# Crystals that contain titanium compared by density, mean nearest-neighbour distance, formation energy and density of states near the Fermi level

Below are calculated values of density, mean nearest-neighbour distance, formation energy and density of states near the Fermi level for 20 crystals that contain titanium. The calculations used WC in SIESTA.

```
crystal,structure,density (g/cm³),mean nearest-neighbour distance (Å),formation energy (eV/atom),DOS within 0.2 eV of the Fermi level (states/eV per atom)
TiMo,R-3m,7.53,2.6652,0.165,1.24
Ti3AlSi,Pm-3m,3.48,2.4692,0.120,0.82
Ti2Co,antifluorite,5.47,2.4805,-0.023,0.96
TiMo4,Fmmm,9.23,2.7019,-0.062,0.81
TiAl4CoNi2,Pm,4.93,2.4166,-0.301,0.59
TiNbGe2,Pmm2,7.26,2.7265,-0.388,0.51
Ti2PdPtSi4,Pm,6.92,2.4678,-0.533,0.31
ZrTi3Si4,Pmmm,4.75,2.6325,-0.590,0.56
TiNbMoSi6,P2,5.36,2.5386,-0.607,0.34
TiAlNi2,Heusler,6.40,2.5303,-0.656,0.85
Ti6O,P-31m,4.82,2.0771,-0.886,0.74
Ti2Ta3C5,C2/m,10.89,2.1789,-0.899,0.30
TiNbCN,P3m1,6.52,2.1957,-0.974,0.74
HfTiTaN3,P3m1,11.84,2.1752,-1.867,0.38
ZrHf2TiN4,I-4m2,10.28,2.2172,-2.158,0.35
Na2TiCrO6,P4/mmm,3.79,1.9965,-2.260,0.24
Na2TiWO6,P4/mmm,5.37,2.0340,-2.578,0.07
TiO,C2/m,5.03,2.0253,-2.721,0.39
La2TiRuO6,P4/mmm,7.17,2.0949,-2.934,0.29
Ba2TiNbO6,Fm-3m,6.46,2.1788,-3.235,0.21
```

Of all entries, TiNbGe2 shows the largest mean nearest-neighbour distance (2.7265 Å). The smallest mean nearest-neighbour distance belongs to Na2TiCrO6 (1.9965 Å). Crystals with a larger mean nearest-neighbour distance mostly have a higher formation energy as well. The tendency has exceptions. TiNbGe2 and Ti3AlSi do not fit the tendency. The mean nearest-neighbour distance is 2.7265 Å for TiNbGe2 and 2.4692 Å for Ti3AlSi. The formation energy is -0.388 eV/atom for TiNbGe2 and 0.120 eV/atom for Ti3AlSi, so the formation energy of TiNbGe2 is lower. Ti2Ta3C5 and Ba2TiNbO6 have nearly the same mean nearest-neighbour distance, at 2.1789 Å and 2.1788 Å. Their formation energy differs clearly, at -0.899 eV/atom and -3.235 eV/atom.